This table brings together the density and mean nearest-neighbour distance of 14 crystals that contain silver. The numbers come from calculations with PBEsol in VASP. The column with the mean atomic mass needs no calculation, since it follows from the chemical formula.

<table>
<tr><th>crystal</th><th>structure</th><th>mean atomic mass (u)</th><th>density (g/cm³)</th><th>mean nearest-neighbour distance (Å)</th></tr>
<tr><td>In2CuAg3Au2</td><td>Pmm2</td><td>126.34</td><td>11.948</td><td>2.78</td></tr>
<tr><td>AlCdAgHgTe4</td><td>I-4</td><td>119.78</td><td>6.198</td><td>2.70</td></tr>
<tr><td>AlAgSi</td><td>P4/nmm</td><td>54.31</td><td>5.383</td><td>2.51</td></tr>
<tr><td>LaScAg2O4</td><td>P2/m</td><td>57.95</td><td>5.974</td><td>2.08</td></tr>
<tr><td>MnBe3AgAu3</td><td>R3</td><td>97.59</td><td>12.056</td><td>2.44</td></tr>
<tr><td>LiAgCO3</td><td>Cc</td><td>29.14</td><td>4.374</td><td>1.55</td></tr>
<tr><td>LiAg3O2</td><td>Pn-3m</td><td>60.42</td><td>7.121</td><td>2.39</td></tr>
<tr><td>AgAu2PdSn16</td><td>P2</td><td>125.38</td><td>8.471</td><td>2.82</td></tr>
<tr><td>Ag2Pd7Sn3</td><td>P3m1</td><td>109.73</td><td>11.248</td><td>2.72</td></tr>
<tr><td>InAg</td><td>P4/mmm</td><td>111.34</td><td>9.352</td><td>3.02</td></tr>
<tr><td>Sc2CuAgO4</td><td>P-6m2</td><td>40.67</td><td>5.158</td><td>1.98</td></tr>
<tr><td>Cu2AgRh</td><td>Pmm2</td><td>84.47</td><td>10.430</td><td>2.61</td></tr>
<tr><td>ScAg4</td><td>I4/m</td><td>95.29</td><td>9.212</td><td>2.88</td></tr>
<tr><td>In2AgAu3</td><td>C2/m</td><td>154.74</td><td>13.501</td><td>2.75</td></tr>
</table>

The density spans from 4.374 g/cm³ for LiAgCO3 up to 13.501 g/cm³ for In2AgAu3. The mean atomic mass and the density follow each other fairly well. A higher mean atomic mass usually means a higher density. Not every crystal fits, though. AlCdAgHgTe4 has a mean atomic mass of 119.78 u against 84.47 u for Cu2AgRh, but its density, at 6.198 g/cm³, is lower than the 10.430 g/cm³ of Cu2AgRh. For AlCdAgHgTe4 the atoms are heavier than for Cu2AgRh, yet the density is lower. The larger volume per atom explains this: 32.1 Å³ for AlCdAgHgTe4 against 13.4 Å³ for Cu2AgRh. Splitting the table helps here: crystals that contain oxygen (4 of them) average 5.657 g/cm³ in density, the remaining ones 9.780 g/cm³.